Calculated mean nearest-neighbour distance, density of states near the Fermi level and band gap for crystals of space group Pm

Below are the mean nearest-neighbour distance, density of states near the Fermi level and band gap of 8 crystals of space group Pm. We calculated them with r2SCAN+rVV10, using the unnamed plane-wave code.

```
crystal	mean nearest-neighbour distance (Å)	DOS within 0.2 eV of the Fermi level (states/eV per atom)	band gap (eV)
NbMoSeS3	2.44	0.422	0.0
Ni3PtGe4	2.36	0.304	0.0
Pd3PtSi3Ge	2.43	0.264	0.0
Ni3PdSi4	2.29	0.248	0.0
Ni3IrSi4	2.30	0.248	0.0
Ni3RuSi4	2.30	0.201	0.0
PtMoSeS3	2.39	0.193	0.0
SiGe4Sn2Pb	2.54	0.058	0.0
```

The mean nearest-neighbour distance ranges from 2.29 Å for Ni3PdSi4 to 2.54 Å for SiGe4Sn2Pb. These crystals show no clear relation between mean nearest-neighbour distance and density of states near the Fermi level. With 2.44 Å and 2.43 Å, NbMoSeS3 and Pd3PtSi3Ge are nearly level in mean nearest-neighbour distance. In density of states near the Fermi level they differ clearly: 0.422 states/eV per atom against 0.264 states/eV per atom.